The table below lists Debye temperature and elastic constant C44 for 14 crystals of space group P-4m2, all calculated with PBEsol in VASP.

| crystal | elastic Debye temperature (K) | C44 (GPa) |
|---|---|---|
| Si11Sn | 533 | 66 |
| GePbC2 | 443 | 116 |
| YAlN2 | 416 | 35 |
| Al4As3P | 409 | 53 |
| GaAlAs2 | 353 | 53 |
| Ga3AlAs4 | 343 | 54 |
| Co2NCl | 341 | 13 |
| Al3GaSb2As2 | 312 | 43 |
| Al3BSb4 | 299 | 40 |
| Zn4Te3Se | 233 | 33 |
| In4Sb3P | 211 | 29 |
| In2BiP | 179 | 20 |
| HgCdTe2 | 145 | 20 |
| GePb2C | 141 | 18 |

As a rule, crystals with a higher Debye temperature here also have a higher elastic constant C44, though not every pair follows it. The tendency does not hold for Co2NCl compared with In4Sb3P. Although the Debye temperature of Co2NCl is higher, at 341 K against 211 K, its elastic constant C44 of 13 GPa is lower than the 29 GPa of In4Sb3P. The elastic constant C44 runs from 13 GPa for Co2NCl up to 116 GPa for GePbC2.